Computed ionisation energy, electron affinity and band gap: films that contain magnesium

The ionisation energy, electron affinity and band gap shown here for 6 films that contain magnesium are calculated values. The unnamed code was used, with HSEsol as the method. Prior to these calculations, the structures were relaxed with PBEsol.

| crystal | crystal structure | film | ionisation energy (eV) | electron affinity (eV) | band gap (eV) |
|---|---|---|---|---|---|
| MgZn3O4(100) | – | 11 Å, Mg at the surface | 6.4 | 3.41 | 3.0 |
| Mg3ZnO4(11-20) | R-3m | 7.5 Å | 5.5 | 2.68 | 2.8 |
| MgFeF4(100) | Cmmm | 6.7 Å | 7.1 | 3.51 | 3.6 |
| Mg2Zn3S5(11-20) | R3m | 7.7 Å | 6.9 | 3.03 | 3.9 |
| Mg2Zn2CdS5(11-20) | R3m | 3.9 Å | 6.8 | 3.24 | 3.6 |
| MgO(001) | rock salt | 12.6 Å | 6.2 | 1.13 | 5.1 |

Of all crystals in the table, Mg3ZnO4(11-20) has the lowest ionisation energy (5.5 eV) and MgFeF4(100) the highest (7.1 eV). A tendency can be seen for the electron affinity to be larger in crystals whose ionisation energy is higher. Mg2Zn3S5(11-20) and MgZn3O4(100) go against this. Although the ionisation energy of Mg2Zn3S5(11-20) (6.9 eV) is higher than that of MgZn3O4(100) (6.4 eV), a smaller electron affinity is obtained for Mg2Zn3S5(11-20): 3.03 eV against 3.41 eV.